**Table of distance to the site's neighbours and change in volume per atom for point defects in crystals that contain silicon**

MACE 0.3.16 calculations with MACE-MPA-0 supplied the distance to the site's neighbours and change in volume per atom of the 9 point defects in crystals that contain silicon tabulated below.

| crystal | crystal structure | defect | mean distance to neighbours (Å) | change in volume (%) |
|---|---|---|---|---|
| La2Si2O7 | P2_1/m | Cl-doped, cell of 44 atoms | 2.10 | 2.519 |
| Cu2SiS3 | Cc | 25% V | 2.28 | 1.419 |
| Si3Ge7 | R3m | 16.7% Mn | 2.38 | -1.282 |
| CoNi4Si10 | Immm | 12.5% Cu | 2.41 | 1.069 |
| Mg2Si2AsP3 | C2 | 16.7% S | 2.47 | -0.574 |
| SiGe7 | P-43m | Al-doped, cell of 32 atoms | 2.48 | 0.794 |
| Hf2ZnCuSi4 | P-4m2 | Al-doped, cell of 32 atoms | 2.55 | 0.116 |
| Ti3TaSi4 | Pmmm | Nb-doped, cell of 32 atoms | 2.81 | 0.152 |
| TiSi2 | Cmcm | In-doped, cell of 30 atoms | 2.85 | 1.843 |

In this set, the distance to the site's neighbours does not follow the change in volume per atom in any recognizable way. In this set the distance to the site's neighbours is largest for In-doped TiSi2 (2.85 Å) and smallest for Cl-doped La2Si2O7 (2.10 Å).